### Summary of substitution energy, distance to the site's neighbours and change in volume per atom for tungsten-doped crystals

The table below lists the substitution energy, distance to the site's neighbours and change in volume per atom of 8 tungsten-doped crystals, as calculated with PBE in Quantum ESPRESSO.

<table>
<tr><th>crystal</th><th>crystal structure</th><th>defect</th><th>substitution energy (eV)</th><th>mean distance to neighbours (Å)</th><th>change in volume (%)</th></tr>
<tr><td>Ti2CN</td><td>P4/mmm</td><td>W-doped, cell of 32 atoms</td><td>2.16</td><td>2.16</td><td>0.2</td></tr>
<tr><td>ZrTi2N3</td><td>I4/mmm</td><td>W-doped, cell of 30 atoms</td><td>3.37</td><td>2.22</td><td>0.2</td></tr>
<tr><td>Ta3NbC4</td><td>Pm-3m</td><td>W-doped, cell of 32 atoms</td><td>1.57</td><td>2.22</td><td>-0.5</td></tr>
<tr><td>ZrN</td><td>I4/mmm</td><td>W-doped, −0.75% biaxial strain in the (001) plane, cell of 32 atoms</td><td>3.80</td><td>2.27</td><td>-0.6</td></tr>
<tr><td>NbCo3</td><td>P6_3/mmc</td><td>W-doped, cell of 24 atoms</td><td>0.28</td><td>2.56</td><td>-0.7</td></tr>
<tr><td>ZrHfN2</td><td>P4/mmm</td><td>W-doped, cell of 32 atoms</td><td>3.63</td><td>2.30</td><td>-0.9</td></tr>
<tr><td>Zr2HfCN2</td><td>I4mm</td><td>W-doped, cell of 30 atoms</td><td>3.44</td><td>2.30</td><td>-1.0</td></tr>
<tr><td>ZrMo2</td><td>cubic Laves</td><td>W-doped, cell of 24 atoms</td><td>1.62</td><td>3.15</td><td>-1.3</td></tr>
</table>

The values of substitution energy do not follow those of distance to the site's neighbours in any recognizable pattern here. The 5 crystals that contain nitrogen have a mean substitution energy of 3.28 eV, compared with 1.16 eV for the remaining crystals. The highest substitution energy in the table belongs to W-doped ZrN (3.80 eV). The lowest belongs to W-doped NbCo3 (0.28 eV).